**Computed maximum atomic spin moment and maximum gap near the Fermi level for a set of barium vacancies**

Calculations with PBE, carried out in CP2K 2026.2, gave the maximum atomic spin moment and maximum gap near the Fermi level of 7 barium vacancies shown in the table. Structural relaxation had been carried out beforehand with PBEsol, and those structures were used without change.

| crystal | crystal structure | defect | max. spin moment of an atom (μB) | max. gap near the Fermi level (eV) |
|---|---|---|---|---|
| BaBrF | P4/nmm | Ba vacancy, cell of 23 atoms | 0.000 | 5.7 |
| Ba2ZrTiO6 | Fm-3m | Ba vacancy, cell of 39 atoms | 0.000 | 2.5 |
| Ba2TiPbO6 | Fm-3m | Ba vacancy, cell of 29 atoms | 0.159 | 1.4 |
| BaO2 | Immm | Ba vacancy, −1.6% biaxial strain in the (100) plane, cell of 23 atoms | 0.205 | 2.2 |
| Ba4Ta2O9 | P6_3/m | Ba vacancy (site 3 of 3), cell of 29 atoms | 0.253 | 4.3 |
| BaLi4P2 | I4_1/amd | Ba vacancy, cell of 27 atoms | 0.347 | 1.2 |
| BaSrPI | R3m | Ba vacancy, cell of 27 atoms | 0.550 | 1.3 |

- The maximum gap near the Fermi level was largest for the Ba vacancy in BaBrF (5.7 eV) and smallest for the Ba vacancy in BaLi4P2 (1.2 eV).
- When the crystals were compared pairwise, the one with the larger maximum gap near the Fermi level usually had the smaller maximum atomic spin moment.
- An exception was the Ba vacancy in Ba4Ta2O9, whose maximum gap near the Fermi level of 4.3 eV exceeded the 1.4 eV of the Ba vacancy in Ba2TiPbO6, while its maximum atomic spin moment of 0.253 μB was larger than the 0.159 μB of the Ba vacancy in Ba2TiPbO6.